This record gives calculated maximum atomic spin moment and maximum gap near the Fermi level for 9 point defects in crystals that contain indium. The calculations were run in Quantum ESPRESSO with PBEsol.

| crystal | crystal structure | defect | max. spin moment of an atom (μB) | max. gap near the Fermi level (eV) |
|---|---|---|---|---|
| ScInN2 | P3m1 | In vacancy, cell of 35 atoms | 0.510 | 1.01 |
| ScGaInN3 | Imm2 | Ga vacancy, −2.4% biaxial strain in the (001) plane, cell of 29 atoms | 0.507 | 0.97 |
| Sc2AlInO6 | R3 | Sc vacancy (site 1 of 2), cell of 39 atoms | 0.430 | 3.37 |
| CaIn2O4 | spinel | Ag-doped, cell of 28 atoms | 0.328 | 1.21 |
| Sc2Al3InN6 | P31m | Ge-doped, cell of 36 atoms | 0.184 | 1.09 |
| ScAlGaInO6 | R3 | Pb-doped, cell of 40 atoms | 0.142 | 1.61 |
| Sc2GaInO6 | R3 | Pb-doped, cell of 40 atoms | 0.136 | 1.59 |
| AlInO3 | R32 | Pb-doped, cell of 40 atoms | 0.126 | 1.22 |
| AlInP2 | R3m | P vacancy (next to 3 Al and 1 In), cell of 27 atoms | 0.048 | 0.84 |

The maximum gap near the Fermi level and the maximum atomic spin moment appeared unrelated for this set. A pair with almost equal maximum gap near the Fermi level but distinct maximum atomic spin moment was Ag-doped CaIn2O4 and Pb-doped AlInO3: 1.21 eV and 1.22 eV, against 0.328 μB and 0.126 μB.